Mean nearest-neighbour distance and density of crystals that contain copper

The mean nearest-neighbour distance and density tabulated here were calculated for 10 crystals that contain copper. The calculations used r2SCAN+SOC and were run in the unnamed plane-wave code. Unlike the other columns, the mean atomic mass is taken from the formula rather than from the calculations.

| crystal | structure | mean nearest-neighbour distance (Å) | mean atomic mass (u) | density (g/cm³) |
|---|---|---|---|---|
| Cu3As | Cu3Au type | 2.621 | 66.39 | 8.66 |
| InCuSe2 | I-42d | 2.472 | 84.08 | 5.68 |
| Zr4Ti4CuAg3 | I4mm | 2.823 | 78.63 | 6.99 |
| Cu3SbS4 | I-42m | 2.307 | 55.08 | 4.73 |
| YCu2Si2 | I4/mmm | 2.496 | 54.43 | 5.80 |
| In2CuAgSe4 | I-4 | 2.502 | 89.62 | 5.67 |
| TlCuTe2 | I-42d | 2.657 | 130.78 | 6.93 |
| CuAg2Sn3 | R-3c | 2.726 | 105.90 | 8.13 |
| Cd4CuPt | P4/mmm | 2.714 | 118.04 | 9.41 |
| InCu2BSe4 | I-4 | 2.240 | 71.08 | 5.74 |

There is a general tendency for the density to be higher where the mean nearest-neighbour distance is larger, although the pattern is not strict. An exception is Zr4Ti4CuAg3 compared with Cu3As: although the mean nearest-neighbour distance of Zr4Ti4CuAg3 is larger (2.823 Å against 2.621 Å), its density is lower (6.99 g/cm³ against 8.66 g/cm³). In terms of mean nearest-neighbour distance, Zr4Ti4CuAg3 (2.823 Å) and InCu2BSe4 (2.240 Å) mark the two ends of the range.